## Calculated mean nearest-neighbour distance and surface energy of films with (100) faces

We calculated the mean nearest-neighbour distance and surface energy of 17 films with (100) faces at the MACE-MPA-0 level with MACE. The values are listed in the table below.

```
crystal        crystal structure    film  mean nearest-neighbour distance (Å)  surface energy (J/m²)
Mg3Br4F2(100)             I4/mmm  11.8 Å                                 2.27                   0.10
Sn4PbSe5(100)             I4/mmm   8.5 Å                                 2.82                   0.16
GaInO3(100)                 C2/m  19.4 Å                                 1.93                   0.40
Ca3Au(100)                  Pnma   3.9 Å                                 3.10                   0.46
AlGaO3(100)                 C2/m  17.7 Å                                 1.86                   0.63
Ni2SiGe(100)                P2_1  18.2 Å                                 2.38                   0.72
Cu3Sn(100)                  Pmmn   4.3 Å                                 2.62                   0.75
Al4Cu3(100)                 C2/m  13.0 Å                                 2.60                   0.95
SrRuO3(100)                 Pnma   5.5 Å                                 2.04                   1.07
TiNiSiGe(100)             Pmn2_1   5.7 Å                                 2.46                   1.29
GeO2(100)                   Pbcn   8.6 Å                                 1.86                   1.45
NiCu5(100)                  C2/m   7.5 Å                                 2.48                   1.57
Pd2Rh(100)                  C2/m  13.5 Å                                 2.74                   1.69
MnGaNi2(100)              I4/mmm   7.5 Å                                 2.50                   1.79
ZrTiSi2(100)              Pmn2_1   7.5 Å                                 2.50                   1.87
Nb2Ni(100)                I4/mcm  12.3 Å                                 2.57                   2.37
YSc4N5(100)                 C2/m  18.6 Å                                 2.18                   2.55
```

The data do not reveal any clear connection between the surface energy and the mean nearest-neighbour distance.